In the following table, 16 crystals of space group R3m are compared by their minimum optical phonon frequency, elastic constant C33 and shear modulus, as calculated with PET-OMat-S in UPET.

```
crystal     min. optical phonon at Γ (cm⁻¹)  C33 (GPa)  shear modulus (GPa)
TiNbAsC                                 162        254                 76.3
Al2CoNi                                 111        306                 56.0
TaAlW5Mo                                105        413                 90.7
MgGeSeS                                  69         90                 30.7
B7Sb2As2P3                               66        309                109.1
Al2Ni2Cu3                                59        267                 50.1
Co2Cu2Pt                                 59        289                 76.5
Si11GeC2                                 57        227                 57.8
ScIn3Pt2                                 55        117                 23.5
CdSnSbP                                  42         61                 16.8
Al4CdAs4S                                41        128                 34.6
HfSi3Ge2C2                               40        132                 27.1
MnCdSe2                                  37         69                 12.8
In4CdP4S                                 36        109                 27.9
CrCdSe2                                  31         65                  6.9
Ga6BSb4As3                               29        118                 33.6
```

Of the crystals listed, B7Sb2As2P3 has the highest shear modulus, at 109.1 GPa, and CrCdSe2 has the lowest, at 6.9 GPa. Across the table, the shear modulus is usually higher where the elastic constant C33 is higher. Compared with TiNbAsC, Al2CoNi has a higher elastic constant C33 (306 GPa versus 254 GPa) but a lower shear modulus (56.0 GPa versus 76.3 GPa), contrary to the general pattern. Taken as a group, the 5 crystals that contain cadmium average 19.8 GPa in shear modulus. The others average 57.4 GPa.